Shear modulus, bulk modulus and mean nearest-neighbour distance of crystals of space group C2/m

For 11 crystals of space group C2/m I calculated the shear modulus, bulk modulus and mean nearest-neighbour distance with PET-OMat-S, using UPET 0.3.1. The results are in the table below. Calculations of this kind don't show whether all of these crystals can be made. Some of them exist only on paper.

| crystal | shear modulus (GPa) | bulk modulus (GPa) | mean nearest-neighbour distance (Å) |
|---|---|---|---|
| RbKDy2S4 | 27.1 | 43.0 | 2.8912 |
| Ge4Sn3Se7 | 28.8 | 43.4 | 2.8230 |
| Fe4Co2NiPt | 61.7 | 154.5 | 2.5315 |
| Cu3Ru | 61.0 | 170.6 | 2.5048 |
| FeCo2Pt | 118.4 | 123.6 | 2.4918 |
| MnPtS2 | 20.0 | 76.0 | 2.3853 |
| AlIn4N5 | 94.9 | 166.7 | 2.2260 |
| Hf2Nb4C3 | 65.4 | 173.7 | 2.2123 |
| Sc2AlIn2N5 | 110.6 | 176.5 | 2.1910 |
| ScAl2Ga2N5 | 133.7 | 217.7 | 2.0588 |
| CrCoB8 | 201.8 | 263.9 | 1.7840 |

Where the mean nearest-neighbour distance is larger, the bulk modulus is usually lower. One case against the trend: for Fe4Co2NiPt the mean nearest-neighbour distance is 2.5315 Å and the bulk modulus is 154.5 GPa, for MnPtS2 the mean nearest-neighbour distance is 2.3853 Å and the bulk modulus is 76.0 GPa. The larger mean nearest-neighbour distance here comes with the higher bulk modulus. Of all entries, RbKDy2S4 has the largest mean nearest-neighbour distance, at 2.8912 Å, and CrCoB8 has the smallest, at 1.7840 Å.